Density of states near the Fermi level and work function results for films with (100) faces that contain tin

The table below lists the density of states near the Fermi level and work function of 12 films with (100) faces that contain tin, calculated with PBEsol in GPAW.

| crystal | crystal structure | film | DOS within 0.2 eV of the Fermi level (states/eV per atom) | work function (eV) |
|---|---|---|---|---|
| SnP(100) | I4mm | 9.5 Å | 0.64 | 4.906 |
| TaGe4Sn3(100) | – | 11 Å, Ta at the surface | 0.47 | 4.217 |
| Tl2SnPbTe4(100) | – | 7 Å, Tl at the surface | 0.73 | 4.372 |
| ScVSn2(100) | Pmn2_1 | 6.4 Å | 0.71 | 3.778 |
| CuAg2Sn(100) | Pmn2_1 | 6.9 Å | 0.34 | 4.564 |
| Au2SnTe3(100) | Imm2 | 9.1 Å | 0.57 | 4.956 |
| Cu2AgSn(100) | Pmn2_1 | 8.9 Å | 0.30 | 4.594 |
| Cs2SnPbTe4(100) | – | 7 Å, Cs at the surface | 0.71 | 1.547 |
| Al16In3Sn2(100) | – | 14 Å, Sn at the surface | 0.45 | 4.098 |
| SiSn(100) | Pmma | 8.5 Å, H-capped | 0.04 | 4.094 |
| WGeSn(100) | C2/m | 4.3 Å | 1.26 | 4.476 |
| Sc2Ni2Sn(100) | P4/mbm | 7.0 Å | 0.71 | 3.513 |

Across these crystals, the work function gave no useful indication of the density of states near the Fermi level. The work function ranged from 1.547 eV for Cs2SnPbTe4(100) to 4.956 eV for Au2SnTe3(100).